The table below lists the minimum direct gap, mean nearest-neighbour distance and layer spacing of 6 sheets that contain phosphorus. All values were calculated with r2SCAN+rVV10 in VASP.

| crystal | form | minimum direct gap (eV) | mean nearest-neighbour distance (Å) | layer spacing (Å) |
|---|---|---|---|---|
| CoPS3 | 2 layers | 0.46 | 2.152 | 6.04 |
| BP | parallel, B over a hollow | 0.97 | 1.847 | 3.75 |
| PbPTe3 | 2 layers | 1.36 | 2.577 | 7.15 |
| AgBiP2Se6 | 2 layers | 1.88 | 2.327 | 6.76 |
| SnPS3 | 3 layers | 1.99 | 2.202 | 6.44 |
| MgSnP2S6 | 2 layers | 2.51 | 2.176 | 6.57 |

The layer spacing and the mean nearest-neighbour distance tend to go together here. In most cases, a crystal whose layer spacing is larger also has a mean nearest-neighbour distance that is larger, although there can be exceptions. One exception is given by MgSnP2S6 and SnPS3, with values of layer spacing of 6.57 Å and 6.44 Å and values of mean nearest-neighbour distance of 2.176 Å and 2.202 Å. Here the crystal with the larger layer spacing, MgSnP2S6, has the smaller mean nearest-neighbour distance.